Here we have 18 crystals that contain tantalum, and the table gives their density of states near the Fermi level and density as we calculate them with PBEsol in Quantum ESPRESSO 7.5.

| crystal | structure | DOS within 0.2 eV of the Fermi level (states/eV per atom) | density (g/cm³) |
|---|---|---|---|
| Zr3TaC4 | Pm-3m | 0.21 | 8.549 |
| TaAlC2 | P4/mmm | 0.23 | 9.289 |
| TiTaSi2C4 | P3m1 | 0.30 | 5.807 |
| HfTa2WC4 | R3m | 0.30 | 14.545 |
| TiTaNbC3 | I4mm | 0.33 | 9.298 |
| TaWC | P3m1 | 0.33 | 16.151 |
| TiTa2CN2 | P-3m1 | 0.40 | 12.117 |
| TaNb2CN2 | P-6m2 | 0.40 | 10.396 |
| TaWMo2P4 | Pmm2 | 0.43 | 9.763 |
| TaAs | P-62m | 0.44 | 10.837 |
| TaRuP2 | Pmm2 | 0.47 | 10.069 |
| Ti2Ta2CN3 | Cm | 0.49 | 9.015 |
| TaAl3 | Cmmm | 0.49 | 6.760 |
| TaNbMo2 | Cmmm | 0.67 | 11.842 |
| TiTaO4 | R-3m | 0.68 | 8.291 |
| YTaZnRe | F-43m | 0.72 | 12.213 |
| Ti3TaW4 | Cmmm | 1.14 | 13.760 |
| TiTa | R-3m | 1.51 | 10.876 |

We find no clear link between density of states near the Fermi level and density across this table.